Below, 7 films with (101) faces that contain indium are listed together with their mean nearest-neighbour distance and surface energy, which were obtained from PBE calculations in VASP.

\begin{tabular}{lrrrr}
\hline
crystal & crystal structure & film & mean nearest-neighbour distance (Å) & surface energy (J/m²) \\
\hline
La2InNi2(101) & P4/mbm & 6.9 Å & 2.685 & 1.02 \\
La2InCu2(101) & P4/mbm & 7.1 Å & 2.770 & 0.96 \\
In2Ni(101) & I4/mcm & 6.3 Å & 2.625 & 0.69 \\
MgIn(101) & P4/mmm & 13.1 Å & 3.173 & 0.45 \\
ZnIn2(101) & I4/mcm & 8.6 Å & 2.878 & 0.44 \\
In2Ag(101) & I4/mcm & 11.2 Å & 2.923 & 0.44 \\
InTe(101) & I4/mcm & 5.5 Å & 2.946 & 0.10 \\
\hline
\end{tabular}

Crystals with a higher surface energy tend to have a smaller mean nearest-neighbour distance. Against the trend, a higher surface energy is found for MgIn(101) than for ZnIn2(101) (0.45 J/m² and 0.44 J/m²), whereas the mean nearest-neighbour distance of MgIn(101) is larger: 3.173 Å, compared with 2.878 Å. Of all entries, La2InNi2(101) has the highest surface energy, at 1.02 J/m², while InTe(101) has the lowest, at 0.10 J/m².